The table lists 11 crystals of two elements with their elastic constant C44, mean nearest-neighbour distance and bulk modulus, calculated with EAM in LAMMPS 22 Jul 2025.

\begin{tabular}{lrrrr}
\hline
crystal & structure & C44 (GPa) & mean nearest-neighbour distance (Å) & bulk modulus (GPa) \\
\hline
PdPt4 & R-3m & 56.51 & 2.7564 & 274.57 \\
AgW3 & R-3m & 99.81 & 2.7506 & 259.88 \\
Pt5Mo & P-62m & 31.91 & 2.7527 & 240.57 \\
ZrPt8 & I4/mmm & 40.38 & 2.7620 & 205.09 \\
AlPd7 & I4/mmm & 63.68 & 2.7504 & 168.88 \\
FeCo4 & I4/mmm & 99.90 & 2.5088 & 163.24 \\
Ni3Pd & P4/mmm & 87.89 & 2.5059 & 155.06 \\
Ag2Au7 & P-31m & 26.49 & 2.8590 & 153.15 \\
FeCu & R-3m & 31.12 & 2.5534 & 133.78 \\
Ag4Pt & R-3m & 29.90 & 2.8157 & 122.23 \\
MgPb3 & Cu3Au type & 20.00 & 3.4039 & 46.68 \\
\hline
\end{tabular}

Of all entries, the elastic constant C44 is highest for FeCo4, at 99.90 GPa, and lowest for MgPb3, at 20.00 GPa. Where the elastic constant C44 is higher, the mean nearest-neighbour distance is mostly smaller. An exception is PdPt4: its elastic constant C44 is higher than that of FeCu (56.51 GPa against 31.12 GPa), yet its mean nearest-neighbour distance is larger (2.7564 Å against 2.5534 Å).